Distance to the site's neighbours, change in volume per atom and maximum atomic spin moment across point defects in crystals that contain oxygen

We calculate the distance to the site's neighbours, change in volume per atom and maximum atomic spin moment of 13 point defects in crystals that contain oxygen with PBEsol, running the unnamed code, and collect the results in this table.

```
crystal    crystal structure                      defect  mean distance to neighbours (Å)  change in volume (%)  max. spin moment of an atom (μB)
Gd2BiO2               I4/mmm                       25% F                           2.3608                −2.109                               6.8
LaTiO3                  Pnma  Mn-doped, cell of 40 atoms                           2.0835                 0.655                               3.9
LiLa2FeO6                R-3                     16.7% S                           2.3535                18.910                               2.2
MnCrO4                  Cmmm  Cl-doped, cell of 24 atoms                           2.2039                 4.783                               2.1
Al2NiO4               spinel  Ag-doped, cell of 28 atoms                           2.1065                 2.887                               1.7
Ni2SiO4               spinel   F-doped, cell of 28 atoms                           1.6079                 1.903                               1.6
SrNi4O8                 R-3m                    6.25% Co                           1.8810                −0.524                               1.0
GeSn3O8                 C2/m   V-doped, cell of 48 atoms                           1.9387                −1.247                               0.7
K2TaSbO6              P4/mmm                     8.33% N                           2.0268                 1.243                               0.5
HfTi3O8                   Cm                     12.5% N                           1.9238                 1.544                               0.5
GaCuW2O8                  P2   N-doped, cell of 24 atoms                           1.9124                 0.080                               0.4
MgZn7O8                 Amm2                     4.17% N                           1.9468                 0.060                               0.3
CaTiGeO5                C2/c  Ga-doped, cell of 32 atoms                           1.8310                 1.298                               0.2
```

At 18.910 %, the change in volume per atom of LiLa2FeO6 with 16.7% S is the largest in the table. Gd2BiO2 with 25% F sits at the other end with −2.109 %. Knowing the change in volume per atom of a crystal here tells little about its maximum atomic spin moment.